Change in volume per atom and distance to the site's neighbours of point defects in crystals that contain gallium

Each row is one of 12 point defects in crystals that contain gallium. The change in volume per atom and distance to the site's neighbours come from calculations with revTPSS. The program was VASP.

| crystal | crystal structure | defect | change in volume (%) | mean distance to neighbours (Å) |
|---|---|---|---|---|
| Ga5Sb2As2P | Imm2 | 10% Pb | 3.96 | 2.8690 |
| Al3Ga3AsP5 | P1 | Pb-doped, cell of 36 atoms | 2.47 | 2.6993 |
| Ga3In3Sb4P2 | C222 | Pb-doped, cell of 24 atoms | 1.51 | 2.8947 |
| GaInSbAs | P3m1 | Pb-doped, cell of 32 atoms | 1.19 | 2.8521 |
| Ga2PN | P3m1 | Ge-doped, cell of 36 atoms | 0.40 | 2.3542 |
| Nb3Ga | Pm-3n | 25% Al | 0.30 | 2.8894 |
| AlGa3InSb5 | R3m | Sn-doped, cell of 30 atoms | -0.55 | 2.7033 |
| GaInSb2 | R3m | 14.3% Zn, −1.5% biaxial strain in the (0001) plane | -0.78 | 2.5999 |
| Al3Ga2As3P2 | Cm | 16.7% Si | -0.96 | 2.3670 |
| GaAs | zinc blende | 25% Si | -1.08 | 2.4020 |
| GaInO3 | P6_3/mmc | 25% Ge | -1.36 | 2.1459 |
| Al2Ga3Sb4As | Imm2 | 25% Se | -3.44 | 2.5315 |

Crystals with a larger change in volume per atom tend to have a larger distance to the site's neighbours as well. The rule is not strict. Pb-doped Al3Ga3AsP5 is an exception. Its change in volume per atom is larger than that of Nb3Ga with 25% Al (2.47 % against 0.30 %). Yet its distance to the site's neighbours is smaller: 2.6993 Å against 2.8894 Å.

Likewise, compare Ge-doped Ga2PN with GaInSb2 with 14.3% Zn. With 0.40 %, Ge-doped Ga2PN has the larger change in volume per atom, while GaInSb2 with 14.3% Zn has -0.78 %. Still, the distance to the site's neighbours of Ge-doped Ga2PN is smaller: 2.3542 Å, whereas GaInSb2 with 14.3% Zn has 2.5999 Å. Take the averages. The 5 crystals that contain phosphorus come to 1.48 % in change in volume per atom, and the rest to -0.82 %.